## Crystals that contain aluminium: mean nearest-neighbour distance and density

This table covers 17 crystals that contain aluminium. It gives their mean nearest-neighbour distance and density, calculated with EAM. The program was LAMMPS 22 Jul 2025. The mass column needs no calculation. The formula fixes it.

```
crystal,structure,mean nearest-neighbour distance (Å),density (g/cm³),mean atomic mass (u)
TiAl5,P-62m,2.840,3.00,30.5
Al4NiPt,I422,2.605,6.23,60.3
Al2Cu2Au3Pd2,P3m1,2.644,11.65,109.4
Al5CoPt,Cm,2.703,6.11,55.6
Al2CuAg2,C2/m,2.787,6.94,66.7
Al2CuAg2,R3m,2.759,6.93,66.7
Al2Pd,antifluorite,2.620,4.81,53.5
Al2CoPtMo12,Fm-3,2.582,9.43,91.2
Al2Ni,P2_1/m,2.526,4.67,37.6
Zr3AlCo8,R3m,2.572,7.80,64.3
Al5CoNi4,P4/mmm,2.451,6.23,42.9
Zr2Al,I4/mcm,2.844,5.43,69.8
AlAuPd6,P4/mmm,2.780,11.76,107.8
Al3Pt,P4/mmm,2.780,7.35,69.0
Ti3Al5,Pmmm,2.835,3.47,34.8
AlFe2Co3,P4/mmm,2.462,7.33,52.6
AlCoNi6,P4/mmm,2.499,7.92,54.8
```

- Of all entries, AlAuPd6 has the highest density: 11.76 g/cm³. At the other end is TiAl5, with 3.00 g/cm³.
- In most cases a higher mean atomic mass goes with a higher density. This is a tendency, not a law.
- Not every pair fits. For Zr2Al the mean atomic mass is 69.8 u and the density is 5.43 g/cm³. For AlCoNi6 they are 54.8 u and 7.92 g/cm³. The density of Zr2Al is lower, although its mean atomic mass is higher.
- Why is Zr2Al less dense than AlCoNi6 despite its heavier atoms? The volume per atom of Zr2Al is 21.361 Å³. For AlCoNi6 it is 11.486 Å³. Density equals mean atomic mass divided by volume per atom, and the volume difference outweighs the mass difference.
- Al4NiPt is also an exception. Its mean atomic mass is higher than that of AlFe2Co3, 60.3 u against 52.6 u. Yet its density is lower: 6.23 g/cm³ against 7.33 g/cm³.
- The atoms of Al4NiPt are heavier on average, yet Al4NiPt is less dense than AlFe2Co3. The reason is volume. The volume per atom is 16.078 Å³ for Al4NiPt and 11.914 Å³ for AlFe2Co3. Density is mean atomic mass over volume per atom, so the larger volume decides it.
- For the 3 crystals that contain palladium, the density averages 9.41 g/cm³. The remaining crystals average 6.35 g/cm³.